# Table of volume per atom and density for crystals of space group Pn-3m

Using UPET with PET-MAD-S 1.6, volume per atom and density were calculated for 7 crystals of space group Pn-3m. The table gives the results. The mean atomic mass is not a calculated result. It follows directly from the formula.

\begin{tabular}{lrrr}
\hline
crystal & volume per atom (Å³) & density (g/cm³) & mean atomic mass (u) \\
\hline
Hg3Sb2 & 32.1 & 8.749 & 169.06 \\
Sn3Bi2 & 38.4 & 6.697 & 154.82 \\
Au2S & 24.8 & 9.504 & 142.00 \\
Ag2S & 26.6 & 5.153 & 82.60 \\
Cu2S & 19.9 & 4.432 & 53.05 \\
Cd2H3F & 11.7 & 5.858 & 41.14 \\
SiC2N4 & 20.8 & 1.233 & 15.45 \\
\hline
\end{tabular}

In general, mean atomic mass and volume per atom go up together here, with a few departures. Compare Hg3Sb2 with Sn3Bi2. The mean atomic mass of Hg3Sb2 is 169.06 u, that of Sn3Bi2 154.82 u, and yet the volume per atom of Hg3Sb2 (32.1 Å³) is smaller than that of Sn3Bi2 (38.4 Å³).